**Calculated electron mean free path at 300 K, Fermi velocity, c-axis phonon-limited resistivity at 300 K and mean nearest-neighbour distance of crystals that contain tantalum**

Using the unnamed code, I obtained the electron mean free path at 300 K, Fermi velocity, c-axis phonon-limited resistivity at 300 K and mean nearest-neighbour distance of 8 crystals that contain tantalum at the r2SCAN level. These calculated values are listed in the table.

```
crystal	structure	electron mean free path at 300 K (nm)	mean Fermi velocity (×10⁵ m/s)	c-axis phonon-limited resistivity at 300 K (μΩ cm)	mean nearest-neighbour distance (Å)
HfTaC2	R-3m	6.3	7.890	15.65	2.257
ZrTaCN	R3m	4.8	7.600	29.28	2.233
TaMo3	P4/mmm	19.0	7.038	4.53	2.747
MgTaPt2	P4/mmm	17.0	6.678	7.44	2.786
Ta2Mo	I4/mmm	6.6	4.956	21.27	2.768
Ta3In	P4/mmm	6.3	4.021	45.21	2.868
Ta2Ru	I4/mmm	3.5	3.825	60.50	2.754
TaMoAsC	P3m1	4.5	3.018	62.17	2.330
```

The electron mean free path at 300 K ranges from 3.5 nm for Ta2Ru to 19.0 nm for TaMo3. I observe a general tendency for the c-axis phonon-limited resistivity at 300 K to be lower in crystals whose electron mean free path at 300 K is longer, with some exceptions. This does not hold for Ta2Mo and HfTaC2. Although Ta2Mo has the longer electron mean free path at 300 K (6.6 nm against 6.3 nm), its c-axis phonon-limited resistivity at 300 K (21.27 μΩ cm) is higher than that of HfTaC2 (15.65 μΩ cm). The mean electron mean free path at 300 K is 5.2 nm among the 3 crystals that contain carbon and 10.5 nm among those that do not.